Crystals that contain hafnium: calculated minimum direct gaps

The table below lists the minimum direct gaps of 7 crystals that contain hafnium, calculated with SCAN in GPAW 26.7.0. The crystal structures had been relaxed with LDA before these calculations. Unlike the other columns, the mean atomic mass is taken from the formula rather than calculated.

```
crystal           structure  minimum direct gap (eV)  mean atomic mass (u)
HfSi7C8                P3m1                      1.6                 29.45
HfGeO3     cubic perovskite                      2.1                 59.82
HfPbO3     cubic perovskite                      2.8                 86.74
HfO2               fluorite                      4.3                 70.16
CaHfO3     cubic perovskite                      4.5                 53.31
Mg2HfGeO6                R3                      4.9                 39.57
HfO2               P4_2/nmc                      5.3                 70.16
```

The largest minimum direct gap in the table belongs to HfO2 (P4_2/nmc) (5.3 eV), the smallest to HfSi7C8 (1.6 eV). Minimum direct gap and mean atomic mass do not appear to be related in any clear way here.